# Calculated density of states near the Fermi level, work function and mean nearest-neighbour distance of films that contain tantalum

This table gathers calculated values of density of states near the Fermi level, work function and mean nearest-neighbour distance for 7 films that contain tantalum. The calculations used r2SCAN and were run in VASP 6.6.1.

```
crystal        crystal structure    film  DOS within 0.2 eV of the Fermi level (states/eV per atom)  work function (eV)  mean nearest-neighbour distance (Å)
TaNbC2(11-20)              P-6m2   7.4 Å                                                      0.448                 4.1                                 2.08
Hf2TaC3(010)                Immm   9.1 Å                                                      0.190                 3.6                                 2.21
TiTaSi4(100)                C2/m  13.6 Å                                                      0.551                 4.4                                 2.53
TaW6(10-10)                  R-3   3.4 Å                                                      1.057                 4.6                                 2.53
TaWMoSi6(100)               Fmm2   4.6 Å                                                      0.548                 4.5                                 2.53
Ta2NbIr(110)             Heusler   4.5 Å                                                      1.035                 4.4                                 2.64
TaRu3(111)            Cu3Au type   6.7 Å                                                      1.127                 4.8                                 2.66
```

The work function is largest for TaRu3(111) (4.8 eV) and smallest for Hf2TaC3(010) (3.6 eV). The work function and the density of states near the Fermi level broadly rise together: where the work function is larger, the density of states near the Fermi level is mostly higher. The trend does not hold for TaWMoSi6(100) and Ta2NbIr(110). Although TaWMoSi6(100) has the larger work function (4.5 eV versus 4.4 eV), its density of states near the Fermi level of 0.548 states/eV per atom is lower than the 1.035 states/eV per atom of Ta2NbIr(110).